**Calculated ionisation energy and band gap for a set of films with (100) faces**

This screening covered 12 films with (100) faces. Their ionisation energy and band gap were computed with PBE in GPAW 26.7.0 and are collected in the table. Before these calculations, all structures were relaxed with a different method, PBEsol.

| crystal | crystal structure | film | ionisation energy (eV) | band gap (eV) |
|---|---|---|---|---|
| LiSnSb(100) | Cmc2_1 | 6.4 Å | 3.772 | 0.309 |
| HfTiO4(100) | I-4m2 | 3.9 Å | 7.162 | 3.751 |
| AlGa2As2P(100) | I-4m2 | 5.9 Å | 5.122 | 0.251 |
| GaInO3(100) | C2/m | 12.7 Å | 6.762 | 1.780 |
| Ga3Sb2As(100) | I-4m2 | 8.5 Å | 4.552 | 0.476 |
| AlIn4Sb5(100) | Imm2 | 4.6 Å | 4.675 | 1.216 |
| Si3GeC2(100) | Imm2 | 6.4 Å | 5.039 | 0.353 |
| TiGeO4(100) | Pmn2_1 | 5.8 Å | 7.919 | 2.975 |
| LiZnPS4(100) | I-4 | 8.6 Å | 6.043 | 2.714 |
| Cd4HgTe5(100) | Imm2 | 4.6 Å | 5.177 | 2.028 |
| GaNO4(100) | I-4 | 4.5 Å | 7.457 | 3.261 |
| GaIn2P3(100) | I-4m2 | 6.1 Å | 5.103 | 0.433 |

Sorting the table by band gap shows the ionisation energy mostly increasing along with it. The trend has exceptions. Ga3Sb2As(100) has a larger band gap than AlGa2As2P(100) (0.476 eV against 0.251 eV), yet its ionisation energy, 4.552 eV, is lower than that of AlGa2As2P(100), 5.122 eV.

The 4 crystals that contain oxygen have a mean band gap of 2.942 eV, compared with 0.973 eV for the rest. AlGa2As2P(100) and HfTiO4(100) mark the lower and upper limits of the band gap, with 0.251 eV and 3.751 eV respectively.